Calculated density of states near the Fermi level, volume per atom and Fermi velocity of crystals with the Heusler structure

The following table summarises calculated density of states near the Fermi level, volume per atom and Fermi velocity for 10 crystals with the Heusler structure, obtained with LDA in Quantum ESPRESSO 7.5. The mean atomic mass given in the table is not a calculated result but follows directly from the chemical formula.

```
crystal  mean atomic mass (u)  DOS within 0.2 eV of the Fermi level (states/eV per atom)  volume per atom (Å³)  mean Fermi velocity (×10⁵ m/s)
YInAu2                    149                                                      0.399                  19.7                            8.44
ScInAu2                   138                                                      0.432                  18.0                            7.31
CdAg2Pb                   134                                                      0.317                  19.9                           11.77
CdCu2Pb                   112                                                      0.306                  16.8                           11.22
YInAg2                    105                                                      0.331                  19.6                            7.41
TiInAg2                    95                                                      0.571                  16.9                            3.87
TaGaNi2                    92                                                      0.526                  12.5                            3.79
Li2CdPb                    83                                                      0.311                  18.0                           10.79
YInCu2                     83                                                      0.327                  16.8                            6.89
Co2RuSi                    62                                                      1.528                  11.2                            1.88
```

Among all entries, the highest density of states near the Fermi level is found for Co2RuSi and the lowest density of states near the Fermi level for CdCu2Pb, with values of 1.528 states/eV per atom and 0.306 states/eV per atom respectively. The Fermi velocity and the density of states near the Fermi level broadly move in opposite directions. Where the Fermi velocity is higher, the density of states near the Fermi level is usually lower. A counterexample is provided by YInAu2, whose Fermi velocity of 8.44 ×10⁵ m/s is higher than the 6.89 ×10⁵ m/s of YInCu2, while its density of states near the Fermi level of 0.399 states/eV per atom is higher than that of YInCu2, which is 0.327 states/eV per atom. A steady rise of the density of states near the Fermi level is seen in YInCu2 0.327 states/eV per atom, YInAg2 0.331 states/eV per atom, YInAu2 0.399 states/eV per atom, a series whose members differ only in one element taken from successive rows of the same group.